## Band gap, longitudinal speed of sound and Poisson's ratio for a set of crystals that contain oxygen

Below are the band gap, longitudinal speed of sound and Poisson's ratio of 8 crystals that contain oxygen. All values come from PBEsol calculations run in VASP 6.6.1.

```
crystal            structure  band gap (eV)  longitudinal speed of sound (km/s)  Poisson's ratio
CaWO3       cubic perovskite          0.000                               6.169             0.39
TiBiO3      cubic perovskite          0.000                               5.523             0.39
CaNbO3      cubic perovskite          0.000                               7.685             0.35
IrWO5                   Amm2          0.000                               6.453             0.32
Y2TaNbO8                  P2          3.551                               6.208             0.30
NaTi2BiO6              Fm-3m          1.509                               7.220             0.29
BaSrHfGeO6             F-43m          4.322                               6.546             0.25
Sr4Se3O                Pm-3m          1.795                               4.507             0.23
```

With some exceptions, the crystals whose Poisson's ratio is higher show a smaller band gap. For Y2TaNbO8 and NaTi2BiO6, things go the other way: Y2TaNbO8 leads in Poisson's ratio with 0.30 against 0.29, but its band gap is larger, at 3.551 eV compared with 1.509 eV.